## Calculated change in volume per atom and distance to the site's neighbours of point defects in crystals that contain tin

The table below contains 8 point defects in crystals that contain tin, together with their change in volume per atom and distance to the site's neighbours as calculated in UPET with PET-MAD-S 1.6.

| crystal | crystal structure | defect | change in volume (%) | mean distance to neighbours (Å) |
|---|---|---|---|---|
| Si3Ge4Sn | Pmm2 | B-doped, cell of 32 atoms | -2.735 | 2.14 |
| Cu2SnS3 | Cc | 25% Zn | 3.780 | 2.36 |
| MgSnAs2 | I-42d | 25% Ga | -0.979 | 2.52 |
| Si3Sn5 | P-43m | P-doped, cell of 32 atoms | 0.045 | 2.66 |
| Cu3Sn | Pmmn | 4.17% Ag | 1.593 | 2.79 |
| Cu2ZnSnSe4 | I-4 | Ca-doped, cell of 40 atoms | 2.918 | 2.79 |
| Ag3Sn | Pmmn | 12.5% Sb | 0.457 | 3.02 |
| BaSn5 | P6/mmm | 16.7% Sr | -0.776 | 3.70 |

The distance to the site's neighbours is largest for BaSn5 with 16.7% Sr, at 3.70 Å, and smallest for B-doped Si3Ge4Sn, at 2.14 Å. There is no clear tendency linking the change in volume per atom to the distance to the site's neighbours here.